What the table holds is the ionisation energy and band gap of 10 films that contain selenium, and every value comes from an optB86b-vdW calculation run in VASP. For the structures, we used ones already relaxed with PBEsol, a separate method from the one used here.

```
crystal,crystal structure,film,ionisation energy (eV),band gap (eV)
LiAsSe2(110),C2/m,5.4 Å,5.247,0.4
Pb5TeSe4(100),C2/m,12.6 Å,4.742,0.7
Sn2SeS(11-20),R-3m,8.3 Å,4.681,0.8
Sr2SeO3(100),–,"10 Å, Se at the surface",5.131,1.3
Mg2SeS(010),Pmmn,5.3 Å,5.414,2.4
CdPbSeS(11-20),R3m,8.2 Å,5.016,1.2
ZnCdSeS(11-20),R3m,12.0 Å,5.774,1.4
GeSe2(110),I-42d,8.2 Å,6.130,1.5
Cd2SeS(11-20),P3m1,8.4 Å,6.081,1.7
ZnCd4Se2S3(100),Imm2,6.2 Å,5.936,1.7
```

Broadly, crystals with a larger band gap also have a higher ionisation energy, though not every pair follows this. Not every pair fits. With 2.4 eV, Mg2SeS(010) has a larger band gap than GeSe2(110) (1.5 eV), and still its ionisation energy of 5.414 eV is lower than that of GeSe2(110), 6.130 eV.

If we take just the 6 crystals that contain sulfur, their band gap averages 1.5 eV, against 1.0 eV for the other crystals. Of all the crystals here, Mg2SeS(010) gives the largest band gap, 2.4 eV, and LiAsSe2(110) the smallest band gap, 0.4 eV.